# Maximum atomic spin moment and volume per atom computed for crystals that contain potassium

Calculated quantities: maximum atomic spin moment and volume per atom. Set: 8 crystals that contain potassium. Method: PBEsol. Program: VASP.

| crystal | max. spin moment of an atom (μB) | volume per atom (Å³) |
|---|---|---|
| KMnSe2 (R3m) | 3.76 | 23.390 |
| KNa2CoF6 (Fm-3m) | 3.10 | 16.074 |
| KMnSe2 (C2/c) | 2.81 | 26.489 |
| K2ReCl6 (Fm-3m) | 2.29 | 25.939 |
| KRuF6 (R-3m) | 2.07 | 15.141 |
| KVSeO (Pmm2) | 1.82 | 22.223 |
| KCeCo2O6 (P4/mmm) | 1.33 | 10.533 |
| K4VBiCl12 (R-3m) | 0.63 | 27.232 |

The largest volume per atom in the table belongs to K4VBiCl12 (27.232 Å³), the smallest to KCeCo2O6 (10.533 Å³). The values of volume per atom and maximum atomic spin moment in the table are not related in a clear way.